Below are the elastic constant C12, Poisson's ratio and minimum optical phonon frequency for 10 crystals that contain tin. I obtained every value from PET-MAD-S 1.6+D3(BJ) calculations run in UPET 0.3.1.

| crystal | structure | C12 (GPa) | Poisson's ratio | min. optical phonon at Γ (cm⁻¹) |
|---|---|---|---|---|
| CdAg2SnTe4 | I-42m | 40.1 | 0.394 | 26 |
| TiSnSe3S | P3m1 | 31.6 | 0.251 | 29 |
| TiSn2Se2S4 | P-3m1 | 35.7 | 0.249 | 21 |
| HfSnSe3S | P3m1 | 31.0 | 0.257 | 21 |
| Sn4SeS7 | P3m1 | 43.6 | 0.263 | 19 |
| SnS2 | CdI2 type | 44.3 | 0.260 | 203 |
| GeSnSe3S | P3m1 | 51.8 | 0.306 | 26 |
| Sn4Se3S5 | P3m1 | 42.6 | 0.261 | 18 |
| ZnSnSe2 | R3m | 26.4 | 0.249 | 40 |
| Sn3SeS5 | P3m1 | 43.4 | 0.262 | 24 |

I see a general tendency for a higher elastic constant C12 to go with a higher Poisson's ratio. I note an exception in SnS2 compared with CdAg2SnTe4: its elastic constant C12 is higher (44.3 GPa versus 40.1 GPa), while its Poisson's ratio is lower (0.260 versus 0.394). I also found TiSn2Se2S4 and HfSnSe3S to go against the trend. The elastic constant C12 of TiSn2Se2S4 is higher, at 35.7 GPa compared with 31.0 GPa for HfSnSe3S, but its Poisson's ratio is lower, at 0.249 against 0.257. Of the crystals in the table, GeSnSe3S has the highest elastic constant C12 (51.8 GPa) and ZnSnSe2 the lowest elastic constant C12 (26.4 GPa).